The values of mean nearest-neighbour distance and effective electron mass in this table are calculated, not measured. They come from PBEsol runs in VASP for 17 crystals of four elements. Mean atomic masses are taken from the formulas.

| crystal | mean nearest-neighbour distance (Å) | electron mass (mₑ) | mean atomic mass (u) |
|---|---|---|---|
| CsTlSn2Cl6 (P4/mmm) | 2.947 | 0.138 | 78.74 |
| KCdCuS2 (I-4m2) | 2.687 | 0.198 | 55.83 |
| SrZr2PbS6 (Pmm2) | 2.541 | 0.338 | 66.96 |
| AlInPBr (Pm) | 2.509 | 0.341 | 63.17 |
| Al6SbAs2P3 (C2) | 2.419 | 0.272 | 43.87 |
| ZnBeSi2As4 (I-42m) | 2.289 | 0.155 | 53.78 |
| ScGaIn4N6 (C2/m) | 2.241 | 0.102 | 54.83 |
| Sr2HfSnO6 (I4/m) | 2.164 | 0.377 | 56.84 |
| LaYMgO4 (Aem2) | 2.087 | 1.123 | 45.16 |
| HfTiGeO6 (Imm2) | 2.053 | 0.593 | 43.89 |
| LaScCdO4 (I4mm) | 2.029 | 0.676 | 51.47 |
| LaScHf2O7 (C2) | 2.006 | 0.513 | 59.35 |
| NaLi3Nb4O12 (R3) | 1.938 | 1.330 | 30.37 |
| Zn3AlGaN4 (Cc) | 1.879 | 0.231 | 38.76 |
| Si2GeSnO8 (C2/m) | 1.825 | 0.300 | 31.29 |
| VZn2AsO7 (C2/m) | 1.779 | 2.580 | 33.51 |
| MgCdS2O8 (Amm2) | 1.588 | 0.477 | 27.40 |

Sorting by mean nearest-neighbour distance roughly sorts by mean atomic mass in the same direction. The match is not exact. Compare Al6SbAs2P3 with LaScHf2O7. The mean nearest-neighbour distance of Al6SbAs2P3 is larger, at 2.419 Å versus 2.006 Å. Its mean atomic mass, at 43.87 u versus 59.35 u, is lower all the same. The mean nearest-neighbour distance is largest for CsTlSn2Cl6, with 2.947 Å. It is smallest for MgCdS2O8, with 1.588 Å.